The calculated density of states near the Fermi level, surface energy and work function of a set of films with (0001) faces

Here are 18 films with (0001) faces, each with its density of states near the Fermi level, surface energy and work function as calculated using PBEsol in SIESTA 5.4.2.

\begin{tabular}{lrrrrr}
\hline
crystal & crystal structure & film & DOS within 0.2 eV of the Fermi level (states/eV per atom) & surface energy (J/m²) & work function (eV) \\
\hline
Ti(0001) & hcp & 13.7 Å & 1.4 & 2.296 & 3.952 \\
TiCoO3(0001) & R-3 & 18.4 Å & 0.7 & 1.102 & 4.666 \\
Sb(0001) & R-3m & 14.7 Å & 0.1 & 0.333 & 4.168 \\
Ti3Ag(0001) & P6\_3/mmc & 7.2 Å & 1.8 & 2.036 & 3.876 \\
HfCu2P2(0001) & P-3m1 & 12.2 Å & 0.2 & 0.997 & 4.500 \\
Au(0001) & P6\_3/mmc & 4.8 Å & 0.3 & 1.266 & 5.523 \\
V2O3(0001) & R-3c & 9.5 Å & 0.6 & 2.001 & 2.879 \\
Mg3Sn(0001) & P6\_3/mmc & 10.3 Å & 0.4 & 0.604 & 3.369 \\
LiAg2(0001) & P-3m1 & 13.7 Å & 0.3 & 0.962 & 3.986 \\
Ni(0001) & hcp & 10.0 Å & 2.0 & 2.646 & 4.953 \\
ZnAlGa(0001) & R-3m & 13.8 Å & 0.3 & 0.789 & 4.168 \\
Ni3Sn(0001) & P6\_3/mmc & 4.2 Å & 1.4 & 1.859 & 4.627 \\
Mo2As2O(0001) & R-3m & 6.3 Å & 1.0 & 0.898 & 4.611 \\
AlCo2Si2(0001) & P-3m1 & 13.9 Å & 0.3 & 1.947 & 4.886 \\
Ru(0001) & hcp & 6.4 Å & 0.9 & 3.074 & 4.863 \\
GaRu3(0001) & P6\_3/mmc & 8.6 Å & 1.4 & 2.044 & 4.695 \\
Mg(0001) & R-3m & 20.8 Å & 0.4 & 0.687 & 3.256 \\
AlCoW(0001) & P3\_112 & 8.5 Å & 0.7 & 2.160 & 4.494 \\
\hline
\end{tabular}

No crystal in the table has a surface energy above that of Ru(0001), which comes to 3.074 J/m², and none falls below that of Sb(0001), at 0.333 J/m². A higher surface energy tends to go with a higher density of states near the Fermi level in this table. The comparison of AlCo2Si2(0001) with Mo2As2O(0001) goes against the trend. With 1.947 J/m² to 0.898 J/m², AlCo2Si2(0001) has the higher surface energy, but with 0.3 states/eV per atom to 1.0 states/eV per atom, its density of states near the Fermi level is the lower of the two. Another pair that goes against the trend is HfCu2P2(0001) and Mg3Sn(0001). Although HfCu2P2(0001) has a higher surface energy (0.997 J/m², against 0.604 J/m² for Mg3Sn(0001)), its density of states near the Fermi level is lower: 0.2 states/eV per atom as opposed to 0.4 states/eV per atom. With a surface energy of 2.036 J/m², Ti3Ag(0001) nearly matches V2O3(0001) at 2.001 J/m², yet the two part company on density of states near the Fermi level, with 1.8 states/eV per atom and 0.6 states/eV per atom.